**Crystals of 5 elements, computed band gaps**

For 9 crystals of 5 elements, band gaps were computed. The method was PBEsol, and the program was VASP 6.6.1. The table shows the results. Before these calculations, the structures had been relaxed with LDA. No calculation is needed for the mean atomic mass. The formula gives it.

```
crystal        structure  mean atomic mass (u)  band gap (eV)
TaNbVWO8              Pm                 53.05          0.000
Sc4ZrHfSi2O14         Cm                 33.17          4.691
Sr6MgCdIr2O12        R32                 56.31          0.000
Y4ZrHfSi2O14          Cm                 41.16          4.720
ScAlGaInO6            R3                 35.25          3.320
BaSrTiSnO6         F-43m                 48.75          3.200
ZrHfIn4Si2O14         Cm                 45.87          2.923
Ge2Pb2Te3SeS2         Cm                108.56          0.000
Ge2Pb2Te3Se2S         Cm                113.25          0.000
```

- The mean band gap is 4.111 eV for the 3 crystals that contain zirconium. It is 1.087 eV for the rest.
- Where the mean atomic mass is higher, the band gap is mostly smaller.
- Y4ZrHfSi2O14 does not follow this. Its mean atomic mass is higher than that of Sc4ZrHfSi2O14, 41.16 u against 33.17 u. Yet its band gap is larger: 4.720 eV against 4.691 eV.